We look at 9 point defects in crystals that contain vanadium. The table gives their density of states near the Fermi level and maximum atomic spin moment. The values were calculated in the unnamed plane-wave code with r2SCAN. The atomic positions and cells had already been relaxed with PBE+D3(BJ).

```
crystal	crystal structure	defect	DOS within 0.4 eV of the Fermi level (states/eV per atom)	max. spin moment of an atom (μB)
VGaTe4	P2/m	Te vacancy (next to 2 Ga and 1 V), cell of 23 atoms	0.405	1.7
V2TeSeS2	P3m1	8.33% In	0.393	1.6
VBiP2Br2	Pm	Br vacancy (2-fold site), cell of 23 atoms	0.366	1.2
VSe2	CdI2 type	V vacancy, +1.5% biaxial strain in the (0001) plane, cell of 23 atoms	0.542	1.2
ScVSe2S2	P3m1	Br-doped, cell of 24 atoms	0.361	1.1
ZrVS4	P-6m2	Cl-doped, +1% biaxial strain in the (0001) plane, cell of 24 atoms	0.310	1.1
VWS4	P-6m2	V-on-W antisite, cell of 24 atoms	0.269	0.9
VWSeS3	P3m1	Te-doped, cell of 24 atoms	0.147	0.9
VMoTe2S2	P3m1	V vacancy, cell of 23 atoms	0.266	0.6
```

Of all the crystals, the Te vacancy in VGaTe4 has the largest maximum atomic spin moment. It is 1.7 μB. At the other end stands the V vacancy in VMoTe2S2, with 0.6 μB. Crystals with a larger maximum atomic spin moment mostly have a higher density of states near the Fermi level as well. Not every pair follows the trend. Take V2TeSeS2 with 8.33% In and the V vacancy in VSe2, with a maximum atomic spin moment of 1.6 μB and 1.2 μB. The density of states near the Fermi level values are 0.393 states/eV per atom and 0.542 states/eV per atom. So the density of states near the Fermi level of V2TeSeS2 with 8.33% In is lower, against the trend. The mean maximum atomic spin moment is 1.0 μB for the 6 crystals that contain sulfur. For the others it is 1.4 μB.